**Crystals of two elements: net spin moment per atom, density of states near the Fermi level and Fermi velocity**

This table holds calculated net spin moment per atom, density of states near the Fermi level and Fermi velocity for 10 crystals of two elements. The method is SCAN, and the program is VASP 6.6.1. Structure relaxation was done separately, with PBEsol. The column with the mean atomic mass needs no calculation. The formula fixes it.

| crystal | net moment per atom (μB) | DOS within 0.2 eV of the Fermi level (states/eV per atom) | mean Fermi velocity (×10⁵ m/s) | mean atomic mass (u) |
|---|---|---|---|---|
| CoAg (WC type) | 0.88 | 0.461 | 5.93 | 83 |
| CoCu (WC type) | 0.86 | 0.494 | 5.53 | 61 |
| CoRu3 (P-6m2) | 0.38 | 0.790 | 5.08 | 91 |
| Co3Cu (P4/mmm) | 1.31 | 0.643 | 4.26 | 60 |
| FeNi3 (Pmmm) | 1.25 | 0.686 | 4.07 | 58 |
| FePt (WC type) | 1.63 | 0.827 | 4.00 | 125 |
| FeSe (NiAs type) | 1.25 | 0.814 | 3.73 | 67 |
| MgCo (WC type) | 0.88 | 0.843 | 3.49 | 42 |
| FePd (WC type) | 1.62 | 0.959 | 3.35 | 81 |
| Ni3Pd (R-3m) | 0.67 | 1.139 | 3.31 | 71 |

The net spin moment per atom and the Fermi velocity vary here without any clear connection. Split the table: 4 crystals contain iron. Their mean net spin moment per atom is 1.44 μB, against 0.83 μB for the rest. The net spin moment per atom ranges from 0.38 μB for CoRu3 up to 1.63 μB for FePt.